Computed values of the ionisation energy and effective hole mass are given for 7 sheets that contain hafnium. We used rev-vdW-DF2 within CP2K. Structural relaxation preceded these calculations and used PBE+D3(BJ).

```
crystal,form,ionisation energy (eV),hole mass (mₑ)
ZrHf2Ti2S10,single layer,6.4,0.21
ZrHfN2Cl2,single layer,6.9,8.18
ZrHf2Se4S2,2 layers,5.8,0.19
HfSe2,single layer,5.7,0.18
Hf3Se2S4,2 layers,6.1,0.22
Hf2TiS6,2 layers,6.3,0.23
Zr3HfSe8,single layer,5.7,0.17
```

The effective hole mass spans from 0.17 mₑ for Zr3HfSe8 to 8.18 mₑ for ZrHfN2Cl2. In most cases, the crystals with a higher ionisation energy also have a larger effective hole mass. Compare ZrHf2Ti2S10 with Hf3Se2S4. The ionisation energy is higher for ZrHf2Ti2S10 (6.4 eV against 6.1 eV). The effective hole mass is smaller for ZrHf2Ti2S10 (0.21 mₑ against 0.22 mₑ).